### A table of maximum gap near the Fermi level, distance to the site's neighbours and change in volume per atom for indium-doped crystals

Here we summarize PBE calculations in VASP of the maximum gap near the Fermi level, distance to the site's neighbours and change in volume per atom for 14 indium-doped crystals.

\begin{tabular}{lrrrrr}
\hline
crystal & crystal structure & defect & max. gap near the Fermi level (eV) & mean distance to neighbours (Å) & change in volume (\%) \\
\hline
CdTe & wurtzite & In-doped, cell of 36 atoms & 0.45 & 2.950 & 1.1 \\
ZnTe & zinc blende & In-doped, cell of 32 atoms & 0.84 & 2.945 & 2.6 \\
ZnCd2SeS2 & P3m1 & In-doped, cell of 24 atoms & 0.33 & 2.678 & 3.4 \\
CdS & wurtzite & In-doped, −0.8\% biaxial strain in the (0001) plane, cell of 36 atoms & 0.96 & 2.572 & 0.8 \\
HfSiO4 & I4\_1/amd & In-doped, cell of 36 atoms & 4.66 & 2.280 & 1.2 \\
Mg2ZnO3 & Immm & In-doped, cell of 30 atoms & 2.23 & 2.240 & 4.3 \\
SiC & Imm2 & In-doped, cell of 30 atoms & 0.25 & 2.238 & 2.4 \\
MgZn3O4 & Pm-3m & In-doped, cell of 32 atoms & 0.66 & 2.212 & 3.6 \\
MgZnSn2O6 & R3 & In-doped, cell of 40 atoms & 1.76 & 2.207 & 0.2 \\
Si3SnC4 & R3m & In-doped, cell of 32 atoms & 0.41 & 2.151 & -0.2 \\
Mg3Zn2CdO6 & P3m1 & In-doped, cell of 36 atoms & 0.37 & 2.132 & 2.3 \\
ZrTi2Pb3O9 & P4mm & In-doped, cell of 30 atoms & 1.88 & 2.084 & 3.0 \\
Si3Ge3N8 & Imm2 & In-doped, cell of 28 atoms & 2.26 & 2.082 & 5.1 \\
ZnAl4CdO8 & F-43m & In-doped, cell of 56 atoms & 2.91 & 2.057 & 0.6 \\
\hline
\end{tabular}

The change in volume per atom and the maximum gap near the Fermi level do not show any clear connection across these crystals.